### Table of calculated density of states near the Fermi level and maximum atomic spin moment: point defects in crystals that contain copper

For 10 point defects in crystals that contain copper, the density of states near the Fermi level and maximum atomic spin moment were calculated with r2SCAN, using the unnamed code. The results are given in the table below. All calculations used structures that had been relaxed beforehand with PBEsol.

```
crystal	crystal structure	defect	DOS within 0.4 eV of the Fermi level (states/eV per atom)	max. spin moment of an atom (μB)
CoCuAg	P3m1	11.1% Mn	0.495	3.800
MnCuO2	C2/m	Cd-doped, cell of 36 atoms	0.176	3.365
ErYCu2	Heusler	Au-doped, cell of 32 atoms	0.953	2.862
Co4Cu3	P3m1	4.17% Ni	0.584	1.906
Fe2Co3Cu3	P4mm	Fe-on-Cu antisite (next to 2 Co, 6 Cu and 4 Fe), cell of 32 atoms	0.661	2.948
NiCu3Pt	R3m	8.33% Mn	0.570	3.877
CoNiCu	P3m1	Co-on-Ni antisite, cell of 27 atoms	0.835	1.981
MnCu2SnS4	I-42m	Cd-doped, cell of 32 atoms	0.146	3.978
Co7Cu3	Amm2	14.3% Ni	0.752	1.966
Ni7Cu	Fm-3m	Zn-doped, cell of 32 atoms	1.062	0.865
```

The density of states near the Fermi level and the maximum atomic spin moment mostly move in opposite directions. A crystal with a higher density of states near the Fermi level usually has a smaller maximum atomic spin moment. Comparing Au-doped ErYCu2 with Co4Cu3 with 4.17% Ni shows an exception. The density of states near the Fermi level of Au-doped ErYCu2 is higher (0.953 states/eV per atom against 0.584 states/eV per atom), while its maximum atomic spin moment is larger (2.862 μB against 1.906 μB). The maximum atomic spin moment ranges from 0.865 μB for Zn-doped Ni7Cu to 3.978 μB for Cd-doped MnCu2SnS4.